Single layers: ionisation energy, minimum direct gap and electron affinity

The table lists ionisation energy, minimum direct gap and electron affinity for 10 single layers. All values were calculated at the PBE level with CP2K. The calculations use structures previously relaxed with rev-vdW-DF2.

| crystal | ionisation energy (eV) | minimum direct gap (eV) | electron affinity (eV) |
|---|---|---|---|
| SnSb2Te4 | 4.876 | 0.832 | 4.24 |
| Sn2AsBr | 5.298 | 1.017 | 4.66 |
| WTe2 | 3.990 | 1.110 | 2.88 |
| MoTe2 | 4.752 | 1.137 | 3.62 |
| MoSe2 | 5.329 | 1.519 | 3.81 |
| WSe2 | 5.014 | 1.637 | 3.38 |
| WS2 | 5.698 | 1.899 | 3.80 |
| PtS2 | 6.277 | 1.911 | 4.46 |
| WO2 | 6.512 | 1.950 | 5.10 |
| CdMoTeO6 | 8.003 | 3.288 | 4.79 |

Minimum direct gap ranges from 0.832 eV for SnSb2Te4 to 3.288 eV for CdMoTeO6. Ionisation energy and minimum direct gap tend to rise together across the table. SnSb2Te4 departs from the tendency relative to WTe2: ionisation energy 4.876 eV against 3.990 eV, minimum direct gap 0.832 eV against 1.110 eV. Its minimum direct gap is thus smaller although its ionisation energy is higher.